For 13 crystals of space group C2/m we calculated the net spin moment per atom and band gap on the k-point mesh with r2SCAN in VASP, and the table collects the results. Before any of this, the structures had already been relaxed with PBE+U. Zero stands for any gap under 0.1 eV. Unlike the other columns, the mean atomic mass is fixed by the formula alone.

| crystal | mean atomic mass (u) | net moment per atom (μB) | gap on the k-point mesh (eV) |
|---|---|---|---|
| Ba3Ta2CrO9 | 64.7 | 0.267 | 0.30 |
| VNiPb2O6 | 62.0 | 0.000 | 0.00 |
| Ba3Nb2CoO9 | 53.4 | 0.200 | 0.00 |
| K2Ta4V2O13 | 52.9 | 0.000 | 0.36 |
| RbVW2O8 | 52.7 | 0.000 | 0.00 |
| Rb2Nb4Co2O13 | 41.4 | 0.286 | 1.27 |
| K2Ni3PdO6 | 38.1 | 0.000 | 0.99 |
| InFe3O6 | 37.8 | 0.000 | 1.01 |
| K2Nb4Fe2O13 | 36.6 | 0.382 | 0.00 |
| Cr2SeO5 | 32.9 | 0.000 | 0.10 |
| Cr4GeO8 | 31.4 | 0.923 | 0.00 |
| Li2Zr2MnF14 | 27.2 | 0.158 | 0.00 |
| Na2Ti7Cr2O19 | 26.3 | 0.133 | 0.46 |

For the 3 crystals that contain vanadium, the net spin moment per atom averages 0.000 μB, compared with 0.235 μB for the remaining ones. In this table there is no clear connection between the band gap on the k-point mesh and the net spin moment per atom.